### Results for crystals that contain strontium: density and volume per atom

Using UPET at the PET-OMAD-S level, I obtained the density and volume per atom of 7 crystals that contain strontium, as listed below.

| crystal | structure | density (g/cm³) | volume per atom (Å³) |
|---|---|---|---|
| Sr2IBr2Cl | P3m1 | 3.033 | 45.38 |
| BaSrAl8 | P4/nmm | 3.276 | 22.34 |
| SrMg2AlIn | I4mm | 3.534 | 26.13 |
| SrCd2Si2 | I4/mmm | 5.643 | 21.69 |
| Sr2GaAgO4 | P4/mmm | 5.755 | 15.03 |
| SrCaSn2O6 | P4/mmm | 5.811 | 13.18 |
| SrLaCu4Si4 | Cmmm | 5.917 | 16.64 |

In most cases, the crystal with the higher density has the smaller volume per atom. I note an exception in SrMg2AlIn and BaSrAl8: SrMg2AlIn has the higher density (3.534 g/cm³, against 3.276 g/cm³ for BaSrAl8), while its volume per atom of 26.13 Å³ is larger than the 22.34 Å³ of BaSrAl8. Heavier atoms make SrMg2AlIn the denser crystal, even with its larger volume per atom: the mean atomic mass is 55.61 u for SrMg2AlIn and 44.08 u for BaSrAl8. I find the highest density for SrLaCu4Si4 (5.917 g/cm³) and the lowest for Sr2IBr2Cl (3.033 g/cm³).